For 9 tungsten vacancies, the table gives the maximum shift of a host atom, outward shift of the neighbours and defect formation energy as calculated with PBEsol in the unnamed code.

```
crystal   crystal structure                                                                defect  max. shift of a host atom (Å)  mean outward shift of neighbours (Å)  defect formation energy (eV)
WB4                    Immm  W vacancy, +1.5% biaxial strain in the (001) plane, cell of 39 atoms                          0.083                                -0.057                         4.917
TaWSi4                 C2/m                                           W vacancy, cell of 35 atoms                          0.103                                -0.049                         3.943
ReW2MoS8                  –                                    W vacancy, sheet, cell of 35 atoms                          0.182                                 0.012                         3.841
Hf3W3C5                  Cm                             W vacancy (site 2 of 2), cell of 32 atoms                          0.107                                 0.031                         3.525
WMo                    C2/m                    W vacancy (next to 2 Mo and 6 W), cell of 23 atoms                          0.032                                -0.019                         3.391
W3Mo2                I4/mmm                    W vacancy (next to 4 Mo and 4 W), cell of 24 atoms                          0.022                                -0.018                         3.230
RuWSi                 P-62m                                           W vacancy, cell of 26 atoms                          0.364                                -0.006                         1.646
HfNbW2O8               P2/m                                           W vacancy, cell of 23 atoms                          0.300                                 0.121                         0.729
W3Mo2N5                  Cm                             W vacancy (site 3 of 3), cell of 29 atoms                          0.127                                 0.060                        -1.697
```

Of the crystals listed, the W vacancy in HfNbW2O8 has the largest outward shift of the neighbours, at 0.121 Å, and the W vacancy in WB4 the smallest outward shift of the neighbours, at -0.057 Å. On the whole, the defect formation energy falls as the outward shift of the neighbours rises, though not in every case. An exception is the W vacancy in ReW2MoS8: its outward shift of the neighbours is larger than that of the W vacancy in WMo (0.012 Å against -0.019 Å), yet its defect formation energy is higher (3.841 eV against 3.391 eV).

Defect energies are given for neutral defects, with atoms exchanged with the pure elements.